This section turns to 7 films with (010) faces that contain nitrogen, whose work function and density of states near the Fermi level were computed with PBEsol as implemented in SIESTA 5.4.2 and are listed in the table that follows. The calculations start from crystal structures that had already been relaxed with PBE.

```json
[
  {"crystal": "Hf3CN2(010)", "crystal structure": "Immm", "film": "6.9 Å", "work function (eV)": 2.479, "DOS within 0.2 eV of the Fermi level (states/eV per atom)": 0.2},
  {"crystal": "ZrTi2N3(010)", "crystal structure": "Immm", "film": "8.8 Å", "work function (eV)": 2.518, "DOS within 0.2 eV of the Fermi level (states/eV per atom)": 0.5},
  {"crystal": "ZrTiNbN3(010)", "crystal structure": "Imm2", "film": "6.6 Å", "work function (eV)": 2.627, "DOS within 0.2 eV of the Fermi level (states/eV per atom)": 0.4},
  {"crystal": "TaNb2CN2(010)", "crystal structure": "Imm2", "film": "8.8 Å", "work function (eV)": 3.056, "DOS within 0.2 eV of the Fermi level (states/eV per atom)": 0.4},
  {"crystal": "Nb2WCN2(010)", "crystal structure": "Amm2", "film": "17.7 Å", "work function (eV)": 3.493, "DOS within 0.2 eV of the Fermi level (states/eV per atom)": 0.3},
  {"crystal": "Ta2NbCN2(010)", "crystal structure": "Amm2", "film": "13.8 Å", "work function (eV)": 4.341, "DOS within 0.2 eV of the Fermi level (states/eV per atom)": 0.4},
  {"crystal": "Ta3CN2(010)", "crystal structure": "Ama2", "film": "13.6 Å", "work function (eV)": 4.461, "DOS within 0.2 eV of the Fermi level (states/eV per atom)": 0.4}
]
```

Of all the crystals listed, Ta3CN2(010) shows the largest work function (4.461 eV), while the smallest work function belongs to Hf3CN2(010) (2.479 eV). In this table, the work function and the density of states near the Fermi level do not appear to be related in any clear way. The mean work function is 3.953 eV among the 3 crystals that contain tantalum and 2.779 eV among those that do not.